# Results for films that contain oxygen: surface energy and mean nearest-neighbour distance

The table covers 11 films that contain oxygen. Their surface energy and mean nearest-neighbour distance were obtained from calculations with PET-OMAD-S in UPET.

| crystal | crystal structure | film | surface energy (J/m²) | mean nearest-neighbour distance (Å) |
|---|---|---|---|---|
| TaBO4(110) | I4_1/amd | 4.4 Å | 1.7 | 1.5836 |
| YVO4(110) | I4_1/amd | 5.0 Å | 0.8 | 1.7932 |
| BaSeO3(010) | P2_1/m | 8.5 Å | 0.5 | 1.8959 |
| LaAgSO(100) | P4/nmm | 8.1 Å | 0.6 | 2.3910 |
| NiO(001) | rock salt | 8.2 Å | 0.4 | 1.9588 |
| Na2TeO3(100) | Pma2 | 21.2 Å | 0.4 | 2.0828 |
| ZnO(001) | rock salt | 6.4 Å | 0.7 | 2.1139 |
| CuBiSeO(100) | P4/nmm | 7.9 Å | 0.5 | 2.2665 |
| CaSO4(001) | Cmcm | 10.5 Å | 0.3 | 1.6235 |
| LiCuO(110) | I4/mmm | 12.0 Å | 0.4 | 1.8672 |
| CdO(110) | rock salt | 10.0 Å | 1.3 | 2.2745 |

Sorting by mean nearest-neighbour distance leaves the surface energy without a recognizable pattern.